## Worked example with films with (001) faces: band gap and electron affinity

The table below lists the band gap and electron affinity of 9 films with (001) faces, all calculated with PBE in GPAW 26.7.0. For the geometry, the structures were taken as relaxed earlier with LDA.

| crystal | crystal structure | film | band gap (eV) | electron affinity (eV) |
|---|---|---|---|---|
| FeS2(001) | – | 8 Å, S at the surface | 0.52 | 3.987 |
| MgO(001) | rock salt | 12.5 Å | 3.75 | 1.399 |
| Ta2O5(001) | C2/m | 13.8 Å | 2.19 | 4.182 |
| PbS(001) | rock salt | 5.9 Å | 1.66 | 2.607 |
| Fe3Se2S4(001) | – | 8 Å, Se at the surface | 0.40 | 3.945 |
| ZrHfO4(001) | P2_1/c | 10.7 Å | 3.63 | 2.865 |
| TiO2(001) | P4_2/mnm | 7.3 Å | 1.55 | 4.052 |
| ZnSnO3(001) | C2/m | 11.6 Å | 1.71 | 5.998 |
| SiO2(001) | P4_12_12 | 10.3 Å | 3.88 | 4.013 |

The largest electron affinity belongs to ZnSnO3(001), at 5.998 eV. At the other end sits MgO(001), whose electron affinity of 1.399 eV is the smallest in the table. Comparing electron affinity and band gap in this table, no clear relation between the two appears.